**Formation energy, volume per atom and density of states near the Fermi level of crystals that contain germanium**

Calculations with r2SCAN in the unnamed code gave formation energy, volume per atom and density of states near the Fermi level for 7 crystals that contain germanium, as tabulated below.

| crystal | structure | formation energy (eV/atom) | volume per atom (Å³) | DOS within 0.2 eV of the Fermi level (states/eV per atom) |
|---|---|---|---|---|
| YMgGe | P6_3/mmc | −0.597 | 21.56 | 0.46 |
| MoGeC2 | P3m1 | 0.457 | 12.40 | 0.42 |
| LaPd2Ge2 | I4/mmm | −0.891 | 19.47 | 0.51 |
| BaMgAgGe2 | I-4m2 | −0.478 | 23.63 | 0.26 |
| CoNiGe2 | Pmn2_1 | −0.184 | 13.07 | 0.30 |
| GeC | rock salt | 1.251 | 10.24 | 0.39 |
| Ti3Ir3SiGe2 | P3 | −0.857 | 15.03 | 0.56 |

GeC has the highest formation energy, 1.251 eV/atom, and LaPd2Ge2 the lowest, −0.891 eV/atom. Crystals with a higher formation energy mostly have a smaller volume per atom. Compare BaMgAgGe2 and LaPd2Ge2: BaMgAgGe2 has the higher formation energy (−0.478 eV/atom, −0.891 eV/atom), yet its volume per atom of 23.63 Å³ is larger than that of LaPd2Ge2, 19.47 Å³.